Films with (11-20) faces: surface energy and mean nearest-neighbour distance

Below are 11 films with (11-20) faces with their surface energy and mean nearest-neighbour distance, all calculated with MACE-MPA-0 using MACE.

| crystal | crystal structure | film | surface energy (J/m²) | mean nearest-neighbour distance (Å) |
|---|---|---|---|---|
| AlGaInAs3(11-20) | P3m1 | 6.2 Å | 0.526 | 2.484 |
| AlAuSn2(11-20) | P-3m1 | 4.5 Å | 0.503 | 2.718 |
| MgPtO2(11-20) | R-3m | 4.5 Å | 0.955 | 1.940 |
| Al2PN(11-20) | P3m1 | 8.7 Å | 0.586 | 1.984 |
| In5Sb3AsP(11-20) | R3m | 8.9 Å | 0.375 | 2.696 |
| ZrVC2(11-20) | R-3m | 7.8 Å | 2.544 | 2.084 |
| SrAl2Si2(11-20) | P-3m1 | 8.4 Å | 0.868 | 2.623 |
| TaNbC2(11-20) | P-6m2 | 6.2 Å | 2.699 | 2.140 |
| LaYO3(11-20) | P3m1 | 9.5 Å | 1.056 | 2.267 |
| AlInO3(11-20) | R3m | 8.2 Å | 1.120 | 1.904 |
| TiW2(11-20) | CdI2 type | 6.7 Å | 2.774 | 2.723 |

Of these, TiW2(11-20) has the highest surface energy (2.774 J/m²) and In5Sb3AsP(11-20) the lowest surface energy (0.375 J/m²). Here the mean nearest-neighbour distance does not follow the surface energy in any clear pattern. For the 5 crystals that contain aluminium, the mean surface energy is 0.721 J/m². For the rest it is 1.734 J/m².